Crystals of space group P4/mmm compared by band gaps

None of the values in this table are measured. The band gaps of these 7 crystals of space group P4/mmm come from PBE calculations carried out in Quantum ESPRESSO 7.5. The structures used here had already been relaxed with another method, r2SCAN. Unlike the other columns, the mean atomic mass needs no calculation, since the formula alone fixes it.

| crystal | band gap (eV) | mean atomic mass (u) |
|---|---|---|
| BaSr2Hf3O9 | 3.776 | 66.14 |
| BaZr2PbO6 | 3.340 | 62.30 |
| Y2ScAlO6 | 2.425 | 34.57 |
| KScHf2O6 | 1.827 | 53.70 |
| K2PdCl4 | 1.416 | 46.63 |
| K2PdF4 | 1.321 | 37.23 |
| K2PdBr4 | 1.143 | 72.03 |

Knowing the mean atomic mass of a crystal here tells you little about its band gap. Do not expect every group to give a clean trend: in K2PdF4 1.321 eV, K2PdCl4 1.416 eV, K2PdBr4 1.143 eV the band gap does not rise or fall throughout.

Keep in mind that PBE tends to give band gaps below the measured values. These results do not tell us whether each crystal can be made. Some of them exist only as calculations.